## Crystals of space group P6/mmm that contain germanium: density and lattice parameter a

What follows is a table of 7 crystals of space group P6/mmm that contain germanium. The density and lattice parameter a in it were calculated at the MACE-MPA-0 level with MACE. The mean atomic mass column needs no calculation at all, since the formula fixes it.

```
crystal   mean atomic mass (u)  density (g/cm³)  a (Å)
TiFe6Ge6                  63.0              7.8  5.055
CoGe                      65.8              8.0  4.976
ZrFe6Ge6                  66.3              8.0  5.084
NbFe6Ge6                  66.4              8.1  5.057
ZrCo6Ge6                  67.7              8.4  5.098
HfFe6Ge6                  73.0              8.8  5.081
HfCo6Ge6                  74.5              9.3  5.095
```

Of all the entries, CoGe has the smallest lattice parameter a (4.976 Å), while ZrCo6Ge6 has the largest (5.098 Å). On the whole, lattice parameter a and mean atomic mass rise together here. Where the lattice parameter a is larger, the mean atomic mass is usually higher as well. TiFe6Ge6 and CoGe go against the trend. The lattice parameter a is larger for TiFe6Ge6 (5.055 Å versus 4.976 Å), but the mean atomic mass of TiFe6Ge6 (63.0 u) is lower than that of CoGe (65.8 u). Take TiFe6Ge6 5.055 Å, ZrFe6Ge6 5.084 Å, HfFe6Ge6 5.081 Å. Only one element changes, moving down the periodic table, yet the lattice parameter a goes up at some steps and down at others.